## Calculated gap between filled and empty levels and maximum atomic spin moment for point defects in crystals that contain lead

I calculated the gap between filled and empty levels and maximum atomic spin moment of 6 point defects in crystals that contain lead with r2SCAN in VASP, and the results are in the table below.

| crystal | crystal structure | defect | gap between filled and empty levels (eV) | max. spin moment of an atom (μB) |
|---|---|---|---|---|
| PbO | – | 25% Al, sheet | 0.9 | 0.144 |
| PbSb2S3O3 | Cm | Sn-doped, cell of 27 atoms | 0.6 | 0.285 |
| PbPTe3 | – | Se-doped, sheet, cell of 30 atoms | 0.2 | 0.129 |
| PbO2 | Pbcn | Ga-doped, cell of 24 atoms | 0.0 | 0.432 |
| TaFePb2O6 | Fm-3m | Pb vacancy, cell of 39 atoms | 0.0 | 3.880 |
| TiSnPb2O6 | R3m | In-doped, cell of 30 atoms | 0.0 | 0.441 |

Crystals with a larger maximum atomic spin moment mostly have a smaller gap between filled and empty levels. Compare PbO with 25% Al and Se-doped PbPTe3: the maximum atomic spin moment is larger for PbO with 25% Al (0.144 μB, against 0.129 μB), but the gap between filled and empty levels is larger (0.9 eV, against 0.2 eV).